Calculations with VASP at the r2SCAN (shifted to the G0W0@HSE06 gap) level furnish the reflectance at 589 nm and median optical transition energy of the 9 crystals that contain oxygen collected in the following table. It should be borne in mind that the mean atomic mass follows from the formula rather than from the calculations.

```
crystal           structure  reflectance at 589 nm (%)  mean atomic mass (u)  median optical transition energy (eV)
GeSnO4                  I-4                          5                  42.6                                   13.1
TiGeO4                  I-4                          4                  30.7                                   12.2
LaYAl2O6             P4/mmm                         11                  37.8                                   11.2
LaAlO3     cubic perovskite                         11                  42.8                                   11.1
Ba2BiSbO6               R-3                         13                  70.1                                    9.3
LaSO                   Cmce                         14                  62.3                                    9.1
Ba2TaBiO6              C2/m                         14                  76.1                                    8.4
TiSnO3                 P4mm                         17                  42.9                                    8.1
Ti2SnPbO6              I4mm                         17                  51.8                                    7.8
```

A higher reflectance at 589 nm tends to go with a lower median optical transition energy in this table. Compare GeSnO4 with TiGeO4: the reflectance at 589 nm is higher for GeSnO4 (5 %, against 4 %), whereas the median optical transition energy is higher (13.1 eV, against 12.2 eV).